We use the chgnet package to calculate, with CHGNet 0.3.0, the Poisson's ratio, elastic constant C12 and volume per atom of 9 crystals of space group R3 that contain oxygen. The table collects the results.

\begin{tabular}{lrrr}
\hline
crystal & Poisson's ratio & C12 (GPa) & volume per atom (Å³) \\
\hline
Hf2FeNiO6 & 0.339 & 130 & 11.8 \\
Hf2AgSbO6 & 0.351 & 78 & 15.2 \\
TiRu2PbO6 & 0.423 & 157 & 12.1 \\
LaScFeBiO6 & 0.301 & 105 & 13.3 \\
ScFeBi2O6 & 0.303 & 85 & 13.4 \\
InFe2BiO6 & 0.307 & 90 & 12.3 \\
BaZrFe2O6 & 0.359 & 108 & 13.0 \\
Ti2FeNiO6 & 0.352 & 130 & 10.6 \\
Cr3NiO6 & 0.325 & 118 & 10.1 \\
\hline
\end{tabular}

The volume per atom and the elastic constant C12 mostly move in opposite directions in this table. The tendency fails for TiRu2PbO6 against Cr3NiO6: the volume per atom of TiRu2PbO6 is larger (12.1 Å³ versus 10.1 Å³), and still its elastic constant C12 is higher (157 GPa versus 118 GPa). The 3 crystals that contain bismuth have a mean elastic constant C12 of 93 GPa, while the others average 120 GPa. A similar volume per atom does not guarantee a similar elastic constant C12: TiRu2PbO6 and InFe2BiO6 give 12.1 Å³ and 12.3 Å³, but 157 GPa and 90 GPa. TiRu2PbO6 has the highest elastic constant C12 in the table, 157 GPa, and Hf2AgSbO6 has the lowest elastic constant C12, 78 GPa.